We calculated the maximum gap near the Fermi level and defect formation energy of 11 carbon vacancies with PBEsol, using GPAW 26.7.0. The table collects the results.

```
crystal,crystal structure,defect,max. gap near the Fermi level (eV),defect formation energy (eV)
C,C2/m,"C vacancy (site 4 of 4), cell of 31 atoms",1.36,6.6
SnC,wurtzite,"C vacancy, cell of 35 atoms",0.38,2.2
SiC5,P3m1,"C vacancy (site 2 of 5), +0.75% biaxial strain in the (0001) plane, cell of 53 atoms",0.33,0.6
SiC3,R3m,"C vacancy (next to 4 C), −0.75% biaxial strain in the (0001) plane, cell of 27 atoms",0.61,4.8
SiSnC2,P3m1,"C vacancy (next to 3 Si and 1 Sn), cell of 35 atoms",0.53,2.7
ZrSiC2,R3m,"C vacancy (next to 1 Si), +3.6% biaxial strain in the (0001) plane, cell of 27 atoms",0.45,1.1
Si5SnC6,Pm,"C vacancy (site 5 of 6), cell of 23 atoms",0.84,1.3
TiSi3C4,P3m1,"C vacancy (site 3 of 4), cell of 31 atoms",0.57,3.2
GeSnC2,–,"C vacancy (next to 2 Ge and 1 Sn), sheet, cell of 31 atoms",0.54,0.3
SiC,P3m1,"C vacancy (site 5 of 5), cell of 39 atoms",0.75,3.8
VGaC2,Cm,"C vacancy (site 8 of 10), cell of 39 atoms",0.32,-0.2
```

Crystals with a larger maximum gap near the Fermi level mostly have a higher defect formation energy too. The C vacancy in Si5SnC6 and the C vacancy in TiSi3C4 go against this. The C vacancy in Si5SnC6 has the larger maximum gap near the Fermi level, 0.84 eV to 0.57 eV, while its defect formation energy of 1.3 eV is lower than the 3.2 eV of the C vacancy in TiSi3C4.

The C vacancy in GeSnC2 and the C vacancy in SnC also break the tendency. The C vacancy in GeSnC2 has the larger maximum gap near the Fermi level of the two, 0.54 eV against 0.38 eV, while its defect formation energy of 0.3 eV is lower than the 2.2 eV of the C vacancy in SnC. The defect formation energy ranges from -0.2 eV for the C vacancy in VGaC2 up to 6.6 eV for the C vacancy in C.